Calculations with PBE in CP2K supply the densities of states near the Fermi level of 7 crystals that contain aluminium, and these values make up the table below. The mean atomic mass in the table is not a result of the calculations. It follows directly from the chemical formula.

| crystal | mean atomic mass (u) | DOS within 0.2 eV of the Fermi level (states/eV per atom) |
|---|---|---|
| Al3Pt2 (P-3m1) | 94 | 0.18 |
| TiNbAlC (P-6m2) | 45 | 0.35 |
| Al3Ni (I4/mmm) | 35 | 0.51 |
| Al4Rh3 (Cm) | 60 | 0.38 |
| AlGa3Bi4 (P-43m) | 134 | 0.08 |
| TaAlRu2 (Heusler) | 103 | 0.03 |
| Al4PdIr (P4/mmm) | 68 | 0.43 |

The density of states near the Fermi level ranges from 0.03 states/eV per atom for TaAlRu2 to 0.51 states/eV per atom for Al3Ni. On the whole, crystals with a higher mean atomic mass have a lower density of states near the Fermi level. One exception is Al4PdIr. Its mean atomic mass of 68 u exceeds the 45 u of TiNbAlC, while its density of states near the Fermi level, at 0.43 states/eV per atom, is higher than that of TiNbAlC, at 0.35 states/eV per atom.